For 11 crystals of space group P31m, the band gap and formation energy were computed with PBEsol. The program used was GPAW. The table summarises the results. Only the mean atomic mass is not a calculated quantity here, as it follows from the formula.

```
crystal,band gap (eV),mean atomic mass (u),formation energy (eV/atom)
Mg3Zn6Cd3Se11S,0.90,71,-0.7633
Cd3SeS2,0.81,80,-0.6118
Zn3Be3Te2Se3S,1.94,62,-0.5732
Zn2Cd2TeSe2S,0.79,84,-0.5500
Pb3SeS2,1.08,127,-0.4176
Ga2InCu3Se3S3,0.00,65,-0.4077
Sn3TeSe5,0.21,98,-0.3035
Nb5SiC6,0.00,47,-0.2396
Hg3Pb3TeSe2S3,0.39,134,-0.1994
WMoSiC,0.00,80,-0.1133
Al3Tl3Sb2AsP3,0.00,92,-0.0544
```

Of the crystals in the table, Al3Tl3Sb2AsP3 has the highest formation energy, -0.0544 eV/atom, and Mg3Zn6Cd3Se11S has the lowest, -0.7633 eV/atom. In most cases, a crystal whose formation energy is higher has a band gap that is smaller. Not every crystal fits this picture. For Hg3Pb3TeSe2S3 the formation energy is -0.1994 eV/atom, which is higher than the -0.4077 eV/atom of Ga2InCu3Se3S3, but for Ga2InCu3Se3S3 the band gap is 0.00 eV, and that of Hg3Pb3TeSe2S3, 0.39 eV, is larger. One more exception can be observed. Here Zn3Be3Te2Se3S shows a higher formation energy than Mg3Zn6Cd3Se11S, with -0.5732 eV/atom against -0.7633 eV/atom, while the band gap of Zn3Be3Te2Se3S (1.94 eV) is larger than that of Mg3Zn6Cd3Se11S (0.90 eV). It is useful to divide the table into two groups. For the 3 crystals that contain cadmium, the mean formation energy is -0.6417 eV/atom. For the other crystals it is -0.2886 eV/atom.